## Films with (001) faces: calculated work function and mean nearest-neighbour distance

Using GPAW with PBEsol, the work function and mean nearest-neighbour distance were calculated for 15 films with (001) faces, and the table below presents them side by side.

| crystal | crystal structure | film | work function (eV) | mean nearest-neighbour distance (Å) |
|---|---|---|---|---|
| Nb4GaSe8(001) | F-43m | 15.5 Å | 4.89 | 2.483 |
| ScB12(001) | Fm-3m | 11.1 Å | 5.45 | 1.741 |
| AlCo(001) | P2_13 | 6.8 Å | 4.62 | 2.363 |
| TiTa2Si3Ge3(001) | C2 | 20.0 Å | 4.26 | 2.599 |
| MoGe2(001) | – | 8 Å, Ge at the surface | 4.46 | 2.649 |
| Hf2TaC3(001) | Immm | 14.5 Å | 3.38 | 2.217 |
| W3Mo2(001) | C2/m | 14.9 Å | 3.93 | 2.663 |
| PtSn4(001) | Ccce | 6.4 Å | 4.27 | 2.642 |
| Rh(001) | fcc | 9.5 Å | 5.21 | 2.634 |
| ZrC(001) | – | 9 Å, Zr at the surface | 4.01 | 2.282 |
| Al4Co(001) | I4/m | 5.7 Å | 4.52 | 2.535 |
| VO2(001) | rutile | 5.6 Å | 4.81 | 1.776 |
| IrW(001) | Pmma | 9.6 Å | 5.23 | 2.684 |
| PtRu2(001) | Immm | 16.3 Å | 4.44 | 2.627 |
| AlInCu3(001) | – | 8 Å, In at the surface | 4.29 | 2.453 |

In this table, the work function and the mean nearest-neighbour distance show no clear relation to each other. Of all the crystals in the table, IrW(001) has the largest mean nearest-neighbour distance, at 2.684 Å, whereas ScB12(001) has the smallest mean nearest-neighbour distance, at 1.741 Å. Nb4GaSe8(001) and VO2(001) have nearly the same work function, 4.89 eV and 4.81 eV, yet their mean nearest-neighbour distance differs clearly, at 2.483 Å and 1.776 Å respectively.